### On the shear modulus and static permittivity of crystals of three elements

The table below lists the shear modulus and static permittivity of 13 crystals of three elements, which I calculated with PBEsol in the unnamed code.

\begin{tabular}{lrrr}
\hline
crystal & structure & shear modulus (GPa) & static relative permittivity \\
\hline
GeSn3S8 & C2 & 8.2 & 10 \\
Ba4ClF7 & Pm & 9.5 & 12 \\
ScI3O9 & P6\_3 & 17.8 & 10 \\
Al2TeS2 & I4\_1md & 20.1 & 8 \\
TaCu3Se4 & P-43m & 25.0 & 8 \\
Sr2MgS3 & P-3m1 & 33.6 & 13 \\
Al5InP6 & C222 & 43.0 & 11 \\
Al5As2P3 & I-4m2 & 43.1 & 11 \\
LuY3O6 & Cm & 48.7 & 20 \\
ScInO3 & R32 & 70.0 & 17 \\
ZnSiO3 & Imm2 & 92.8 & 13 \\
HfSi4C5 & I-4 & 105.9 & 14 \\
SnSiO4 & Cmmm & 128.8 & 13 \\
\hline
\end{tabular}

Where the static permittivity is higher, the shear modulus is mostly higher as well. I would point to LuY3O6 and SnSiO4 as a case that goes against this. Although LuY3O6 has the higher static permittivity (20, compared with 13), its shear modulus (48.7 GPa) is lower than that of SnSiO4 (128.8 GPa). Here is another case that does not fit. Compared with TaCu3Se4, Ba4ClF7 has the higher static permittivity, 12 against 8, and still its shear modulus is lower: 9.5 GPa as opposed to 25.0 GPa. Of the crystals in the table, 5 contain oxygen. Their mean static permittivity is 15, against 11 for the remaining ones.